**Computed density of states near the Fermi level and Fermi velocity for crystals of three elements**

The density of states near the Fermi level and Fermi velocity below are computed values. We got them with r2SCAN+SOC in the unnamed plane-wave code, for 10 crystals of three elements. One thing to know: the crystal structures came from an earlier relaxation with PBEsol. One column doesn't come from the calculations: the mean atomic mass. You get that from the formula.

```
crystal  structure  DOS within 0.2 eV of the Fermi level (states/eV per atom)  mean Fermi velocity (×10⁵ m/s)  mean atomic mass (u)
TiRu2W      P4/mmm                                                        0.7                           4.670                 108.5
TaWMo2     Heusler                                                        0.4                           7.328                 139.2
NbAlMo        P3m1                                                        0.5                           4.258                  71.9
TiNbRu2     P4/mmm                                                        0.7                           3.788                  85.7
TaW2Mo        P2/m                                                        0.3                           7.479                 161.1
TiTaW2        P2/m                                                        1.1                           3.927                 149.1
Ni2SbAs      P-6m2                                                        0.4                           6.202                  78.5
TaNbN         P3m1                                                        0.4                           6.431                  96.0
TiRu2Mo     P4/mmm                                                        0.7                           4.668                  86.5
ZrTaCu        I4mm                                                        0.8                           3.410                 111.9
```

Now compare the density of states near the Fermi level with the Fermi velocity. A higher density of states near the Fermi level mostly comes with a lower Fermi velocity. But look at TiRu2W and NbAlMo. TiRu2W has the higher density of states near the Fermi level, 0.7 states/eV per atom against 0.5 states/eV per atom. Yet its Fermi velocity is higher: 4.670 ×10⁵ m/s against 4.258 ×10⁵ m/s. Split the table. The 4 crystals that contain titanium have a mean Fermi velocity of 4.263 ×10⁵ m/s. The others have 5.851 ×10⁵ m/s.